Crystals that contain tantalum: density of states near the Fermi level and longitudinal speed of sound

The table lists density of states near the Fermi level and longitudinal speed of sound for 12 crystals that contain tantalum. All values were calculated with PBEsol in VASP.

| crystal | structure | DOS within 0.2 eV of the Fermi level (states/eV per atom) | longitudinal speed of sound (km/s) |
|---|---|---|---|
| Ta2PtW | P4/mmm | 0.79 | 4.51 |
| Ta7Ir | Pm-3 | 0.85 | 4.54 |
| Ta2Ni | I4/mcm | 0.99 | 4.79 |
| TaCoW2 | F-43m | 0.80 | 4.81 |
| TaGa3 | I4/mmm | 0.19 | 4.95 |
| TiTaCuRu | P4mm | 0.60 | 5.24 |
| TaNb2Ru2W | P4mm | 0.82 | 5.30 |
| TaAlCoRu | P4mm | 0.57 | 5.61 |
| KTaS3 | cubic perovskite | 0.35 | 5.64 |
| Ta2Al5Rh | P4/mmm | 0.57 | 5.66 |
| TaNb3As2P2 | Cm | 0.17 | 6.25 |
| TaVN | P3m1 | 0.46 | 6.26 |

The longitudinal speed of sound of TaVN is 6.26 km/s, the highest here. The longitudinal speed of sound of Ta2PtW is 4.51 km/s, the lowest here. The density of states near the Fermi level mostly runs against the longitudinal speed of sound. A higher longitudinal speed of sound tends to mean a lower density of states near the Fermi level.

An example that breaks the trend is Ta2Al5Rh, whose longitudinal speed of sound of 5.66 km/s is higher than the 4.95 km/s of TaGa3, but whose density of states near the Fermi level of 0.57 states/eV per atom is higher than the 0.19 states/eV per atom of TaGa3. Ta2Ni against Ta2PtW is likewise an exception. Longitudinal speed of sound: 4.79 km/s for Ta2Ni, 4.51 km/s for Ta2PtW. Density of states near the Fermi level: 0.99 states/eV per atom for Ta2Ni, 0.79 states/eV per atom for Ta2PtW. So Ta2Ni has the higher longitudinal speed of sound but the higher density of states near the Fermi level. The 3 crystals that contain tungsten have a mean longitudinal speed of sound of 4.87 km/s. The others have a mean longitudinal speed of sound of 5.44 km/s.